Computed volume per atom, net spin moment per atom and formation energy for crystals of three elements

For 8 crystals of three elements, the following table gives the volume per atom, net spin moment per atom and formation energy as calculated with PBE+U in VASP. Unlike the other columns, the mean atomic mass needs no calculation: it comes straight from the formula.

\begin{tabular}{lrrrrr}
\hline
crystal & structure & mean atomic mass (u) & volume per atom (Å³) & net moment per atom (μB) & formation energy (eV/atom) \\
\hline
EuGe3Sn2 & Pbcm & 101 & 26.5 & 1.182 & -0.10 \\
MnIn3F6 & P4/mnc & 51 & 17.4 & 0.400 & -2.31 \\
Rb2CoF5 & C2/m & 41 & 17.3 & 0.000 & -2.70 \\
Sr2CoF6 & Cmce & 39 & 15.6 & 0.333 & -3.58 \\
Mn5InO7 & P6\_3/mmc & 39 & 13.4 & 0.000 & -1.97 \\
ZnCrF5 & C2/c & 30 & 13.4 & 0.000 & -2.82 \\
VCo2O5 & Cmc2\_1 & 31 & 11.6 & 0.018 & -1.68 \\
FeCo5O8 & R-3m & 34 & 10.0 & 0.000 & -1.44 \\
\hline
\end{tabular}

If you sort the crystals by net spin moment per atom, the volume per atom generally climbs along with it, if not at every single step. VCo2O5 goes against this: its net spin moment per atom is larger than that of Rb2CoF5 (0.018 μB against 0.000 μB), yet its volume per atom is smaller (11.6 Å³ against 17.3 Å³). If we split the table, the 3 crystals that contain oxygen come to a mean net spin moment per atom of 0.006 μB, against 0.383 μB for all others.